Crystals that contain sulfur: band gap and effective hole mass

Below are the calculated band gap and effective hole mass of 6 crystals that contain sulfur. The calculations used LDA as implemented in FLEUR MaX-R8.1. Before these calculations, all structures were relaxed with r2SCAN. The mean atomic mass in the table comes from the formula of each crystal rather than from the calculations.

<table>
<tr><th>crystal</th><th>structure</th><th>band gap (eV)</th><th>hole mass (mₑ)</th><th>mean atomic mass (u)</th></tr>
<tr><td>SrS</td><td>rock salt</td><td>2.3</td><td>0.503</td><td>59.8</td></tr>
<tr><td>SrAg2S2</td><td>P-3m1</td><td>0.6</td><td>0.291</td><td>73.5</td></tr>
<tr><td>GaTlS2</td><td>I4/mcm</td><td>0.6</td><td>0.738</td><td>84.6</td></tr>
<tr><td>Sc2TeS2</td><td>Immm</td><td>0.7</td><td>0.261</td><td>56.3</td></tr>
<tr><td>InTlS2</td><td>I222</td><td>0.4</td><td>0.532</td><td>95.8</td></tr>
<tr><td>MgHgS2</td><td>R3m</td><td>0.6</td><td>0.244</td><td>72.3</td></tr>
</table>

Among these crystals, SrS has the largest band gap, 2.3 eV, and InTlS2 has the smallest, 0.4 eV. In most pairs of crystals, the one with the higher mean atomic mass has the smaller band gap. The tendency does not hold for SrS and Sc2TeS2. Although the mean atomic mass of SrS is higher (59.8 u compared with 56.3 u), its band gap of 2.3 eV is larger than the 0.7 eV of Sc2TeS2.